Crystals of space group P-4m2: calculated mean nearest-neighbour distance and density

The following table summarizes the mean nearest-neighbour distance and density of 11 crystals of space group P-4m2, as calculated with SIESTA at the PBEsol level. No calculation is involved in the mean atomic mass, which is fixed by the formula of each compound.

```
crystal,mean nearest-neighbour distance (Å),mean atomic mass (u),density (g/cm³)
TaAlO4,1.911,45,7.7
MgZnS2,2.380,38,3.0
AlBAs2,2.229,47,4.2
RbTiCuN2,2.192,45,4.6
GeC3,1.726,27,5.2
Si3C,2.058,24,2.7
Zn4TeSeS2,2.409,67,4.9
Ca3Zr3In2N2,2.475,65,5.5
GeSn3,2.730,107,5.5
GaInAsP,2.482,73,5.0
ZnSnN2,2.052,53,6.5
```

Among the crystals considered, GeSn3 has the largest mean nearest-neighbour distance, at 2.730 Å, while the smallest mean nearest-neighbour distance, 1.726 Å, is obtained for GeC3. A tendency for the mean atomic mass to be higher in crystals whose mean nearest-neighbour distance is larger can be seen in the table. Contrary to this tendency, MgZnS2 has a larger mean nearest-neighbour distance than ZnSnN2 (2.380 Å against 2.052 Å), while its mean atomic mass is lower (38 u against 53 u). Likewise, Si3C has a larger mean nearest-neighbour distance than TaAlO4 (2.058 Å and 1.911 Å, respectively), yet the mean atomic mass of Si3C is lower (24 u compared with 45 u).

These calculations do not reveal whether each of the crystals can be produced. Several of them have so far been described only on paper.